# Point defects in crystals that contain aluminium: calculated substitution energy, change in volume per atom and distance to the site's neighbours

The table below lists the substitution energy, change in volume per atom and distance to the site's neighbours of 9 point defects in crystals that contain aluminium, calculated with PBEsol in Quantum ESPRESSO 7.5.

```
crystal    crystal structure                                                                 defect  substitution energy (eV)  change in volume (%)  mean distance to neighbours (Å)
Sc2AlInN4             I4/mmm                                             Si-doped, cell of 32 atoms                       6.9                  5.17                            2.422
Al2O3                   R-3c                                              N-doped, cell of 40 atoms                       5.5                  0.66                            1.955
Sc3AlN4                 Cmmm                                              C-doped, cell of 32 atoms                       4.2                  0.71                            2.207
Sc5AlN6                 P2/m                                              C-doped, cell of 24 atoms                       4.2                  0.93                            2.240
AlPt                   P2_13                                             Cd-doped, cell of 32 atoms                       2.1                  1.38                            2.727
Ti3Al               P6_3/mmc  Mg-doped, −2.25% biaxial strain in the (0001) plane, cell of 24 atoms                       1.0                  0.50                            2.839
AlNi               CsCl type                                             Ge-doped, cell of 32 atoms                       0.9                  0.04                            2.458
ZrAl3                 I4/mmm                                             Sc-doped, cell of 32 atoms                       0.2                  0.05                            2.887
AlRu2Mo              Heusler                                              W-doped, cell of 32 atoms                      -0.1                  0.10                            2.611
```

The distance to the site's neighbours ranges from 1.955 Å for N-doped Al2O3 to 2.887 Å for Sc-doped ZrAl3. Crystals with a higher substitution energy tend to have a smaller distance to the site's neighbours. One departure from the trend involves Si-doped Sc2AlInN4 and C-doped Sc3AlN4: Si-doped Sc2AlInN4 has the higher substitution energy of the two (6.9 eV versus 4.2 eV) but the larger distance to the site's neighbours (2.422 Å versus 2.207 Å). Averaged over the 3 crystals that contain scandium, the distance to the site's neighbours is 2.290 Å, and over the others 2.579 Å.

The energies of the neutral defects studied here correspond to the exchange of atoms with the pure elements.